Computed lattice parameter a and density of states near the Fermi level for crystals of space group Fmm2

The values in the table are the lattice parameter a and density of states near the Fermi level of 7 crystals of space group Fmm2, each calculated with rev-vdW-DF2 in CP2K 2026.2.

```
crystal      a (Å)  DOS within 0.2 eV of the Fermi level (states/eV per atom)
Ta2W2Mo     3.1892                                                       0.56
VWMoSi6     4.5298                                                       0.34
NbVWSi6     4.5721                                                       0.32
TiWMoSi6    4.5791                                                       0.33
NbWMoSi6    4.5953                                                       0.28
W2MoSi4Ge2  4.6305                                                       0.14
TaNbWSi6    4.6334                                                       0.26
```

At one end of the range was Ta2W2Mo, with a density of states near the Fermi level of 0.56 states/eV per atom. At the other was W2MoSi4Ge2, with 0.14 states/eV per atom. Crystals with a larger lattice parameter a mostly had a lower density of states near the Fermi level.

One exception was TiWMoSi6 compared with NbVWSi6. Its lattice parameter a was larger, at 4.5791 Å versus 4.5721 Å, but its density of states near the Fermi level, at 0.33 states/eV per atom, was higher than the 0.32 states/eV per atom of NbVWSi6. Similar lattice parameters a did not mean similar densities of states near the Fermi level: TiWMoSi6 and W2MoSi4Ge2 had 4.5791 Å and 4.6305 Å, but 0.33 states/eV per atom and 0.14 states/eV per atom.